Band gaps of crystals of space group P3_121

Listed are 8 crystals of space group P3_121 together with their band gaps. The values were calculated in Quantum ESPRESSO with LDA. All structures used here were previously relaxed with PBEsol. Unlike the other columns, the mean atomic mass is obtained from the formula alone and not from the calculations.

```
crystal	mean atomic mass (u)	band gap (eV)
BeF2	16	8.16
BPO4	18	7.05
SiO2	20	5.60
TiO2	27	3.37
GeO2	35	3.31
GaAsO4	35	3.15
BaZnO2	59	2.32
HgSe	140	0.52
```

The band gap and the mean atomic mass tend to move in opposite directions: where the band gap is larger, the mean atomic mass is mostly lower. With 8.16 eV, BeF2 shows the largest band gap of the set, while HgSe, with 0.52 eV, shows the smallest.